### Minimum optical phonon frequency, band gap and lattice parameter a across crystals of space group P-4m2 that contain tin

In this section we look at 11 crystals of space group P-4m2 that contain tin, whose minimum optical phonon frequency, band gap and lattice parameter a were calculated with PBEsol in VASP and are given in the table below.

| crystal | min. optical phonon at Γ (cm⁻¹) | band gap (eV) | a (Å) |
|---|---|---|---|
| KLiSnN2 | 90.22 | 0.58 | 3.6970 |
| ZnSnAs2 | 54.87 | 0.00 | 4.1569 |
| ZnSnTe2 | 28.28 | 0.00 | 4.4317 |
| GeSnO4 | 69.03 | 0.73 | 3.3890 |
| HfSnN2F2 | 84.18 | 1.61 | 3.6228 |
| SiSn2C | 82.51 | 0.00 | 3.8834 |
| Si11Sn | 63.57 | 0.17 | 3.9058 |
| Si7Sn | 74.82 | 0.17 | 3.9318 |
| TaSnC2 | 107.44 | 0.00 | 3.4793 |
| ZnSnSb2 | 43.62 | 0.00 | 4.5328 |
| ZnSnP2 | 79.65 | 0.50 | 3.9889 |

We can see a general tendency here: where the minimum optical phonon frequency is higher, the lattice parameter a is mostly smaller. KLiSnN2 is one case that doesn't fit. Its minimum optical phonon frequency of 90.22 cm⁻¹ is higher than the 69.03 cm⁻¹ of GeSnO4. Its lattice parameter a of 3.6970 Å is larger than the 3.3890 Å of GeSnO4. Along ZnSnP2 79.65 cm⁻¹, ZnSnAs2 54.87 cm⁻¹, ZnSnSb2 43.62 cm⁻¹, where only one element changes and it descends its group, the minimum optical phonon frequency decreases at every step. We should keep in mind that PBEsol tends to give band gaps smaller than those found by measurement.